The maximum shift of a host atom and defect formation energy given here for 9 point defects in crystals that contain calcium are computed values. They come from PET-OMat-S calculations carried out with UPET 0.3.1.

```json
[
  {"crystal": "Ca6GeSnO2", "crystal structure": "Fm-3m", "defect": "Sn interstitial, cell of 31 atoms", "max. shift of a host atom (Å)": 1.80, "defect formation energy (eV)": 2.18},
  {"crystal": "Ba3Ca", "crystal structure": "P6_3/mmc", "defect": "C interstitial, cell of 25 atoms", "max. shift of a host atom (Å)": 0.52, "defect formation energy (eV)": 1.22},
  {"crystal": "Ca2ZrHfS6", "crystal structure": "R3", "defect": "Ca interstitial, cell of 31 atoms", "max. shift of a host atom (Å)": 0.47, "defect formation energy (eV)": -1.73},
  {"crystal": "CaGe2", "crystal structure": "R-3m", "defect": "Ca interstitial, cell of 25 atoms", "max. shift of a host atom (Å)": 0.30, "defect formation energy (eV)": 1.73},
  {"crystal": "Na3CaYSe4", "crystal structure": "P-43m", "defect": "Ca-on-Y antisite, cell of 36 atoms", "max. shift of a host atom (Å)": 0.20, "defect formation energy (eV)": 0.91},
  {"crystal": "Ca2IN", "crystal structure": "R-3m", "defect": "N vacancy, cell of 27 atoms", "max. shift of a host atom (Å)": 0.16, "defect formation energy (eV)": 3.03},
  {"crystal": "CaCuSb", "crystal structure": "P6_3/mmc", "defect": "Sb vacancy, cell of 23 atoms", "max. shift of a host atom (Å)": 0.12, "defect formation energy (eV)": 3.14},
  {"crystal": "CaRh2", "crystal structure": "cubic Laves", "defect": "Rh vacancy, cell of 23 atoms", "max. shift of a host atom (Å)": 0.09, "defect formation energy (eV)": 0.86},
  {"crystal": "CaAl2", "crystal structure": "cubic Laves", "defect": "Al vacancy, cell of 23 atoms", "max. shift of a host atom (Å)": 0.07, "defect formation energy (eV)": 0.75}
]
```

Within this set, the defect formation energy does not follow the maximum shift of a host atom in any evident way. The maximum shift of a host atom of the Sn interstitial in Ca6GeSnO2 is the largest in this set, at 1.80 Å. At the other end, the Al vacancy in CaAl2 has a maximum shift of a host atom of 0.07 Å. Each defect is neutral. The energies are computed with the pure elements as the source and sink of exchanged atoms.